Ionisation energy and band gap across sheets that contain tungsten

For this table we took 11 sheets that contain tungsten and ran PBE+D3(BJ) calculations in the unnamed code to get their ionisation energy and band gap.

| crystal | form | ionisation energy (eV) | band gap (eV) |
|---|---|---|---|
| W2Se3S | single layer | 5.18 | 1.67 |
| WSe2 | 4 layers | 4.81 | 1.02 |
| WMo2S6 | single layer | 5.84 | 1.71 |
| Cu2WS4 | 2 layers | 5.68 | 1.52 |
| WS2 | parallel, S over S | 5.50 | 1.65 |
| WMoSe2S2 | 5 layers | 4.98 | 0.86 |
| Re2WMo2S10 | single layer | 4.65 | 0.30 |
| WMoO4 | single layer | 6.51 | 1.16 |
| W4MoS10 | single layer | 5.73 | 1.85 |
| WMoSe4 | single layer | 5.17 | 1.52 |
| W2MoS6 | single layer | 5.77 | 1.83 |

For ionisation energy, the range ran from 4.65 eV for Re2WMo2S10 up to 6.51 eV for WMoO4. We saw band gap follow ionisation energy in the main, so that a higher ionisation energy usually went with a larger band gap. One exception was WMoO4 against W2Se3S. WMoO4 had the higher ionisation energy (6.51 eV against 5.18 eV), yet its band gap was smaller, 1.16 eV against 1.67 eV. Among the 4 crystals that contain selenium, the average ionisation energy was 5.04 eV, against 5.67 eV among all the others.